# Films that contain nitrogen: band gap, electron affinity and ionisation energy

7 films that contain nitrogen listed. Their band gap, electron affinity and ionisation energy were calculated with optB88-vdW, run in CP2K. Note on geometry. Relaxed earlier with r2SCAN, a different method.

| crystal | crystal structure | film | band gap (eV) | electron affinity (eV) | ionisation energy (eV) |
|---|---|---|---|---|---|
| Sc5InN6(100) | C2/m | 14.3 Å | 0.294 | 3.46 | 3.75 |
| GaIn5N6(10-10) | P31m | 10.4 Å | 0.380 | 5.13 | 5.51 |
| Ge2SiN4(010) | P2_1/m | 4.5 Å | 0.555 | 5.60 | 6.16 |
| Ga5AsP3N(100) | Imm2 | 3.8 Å | 0.571 | 4.63 | 5.20 |
| YScInN3(010) | Imm2 | 7.0 Å | 1.219 | 2.92 | 4.14 |
| Sc3AlN4(11-20) | R-3m | 6.2 Å | 1.222 | 2.82 | 4.04 |
| Al4PN3(11-20) | P3m1 | 4.9 Å | 1.524 | 3.82 | 5.34 |

Ionisation energy runs from 3.75 eV for Sc5InN6(100) up to 6.16 eV for Ge2SiN4(010). Sorting by electron affinity roughly sorts by ionisation energy too. A larger electron affinity mostly goes with a higher ionisation energy. Sc5InN6(100) and YScInN3(010) go against this. Electron affinity: 3.46 eV for Sc5InN6(100), 2.92 eV for YScInN3(010). Ionisation energy: 3.75 eV for Sc5InN6(100), 4.14 eV for YScInN3(010). So Sc5InN6(100) has the larger electron affinity but the lower ionisation energy.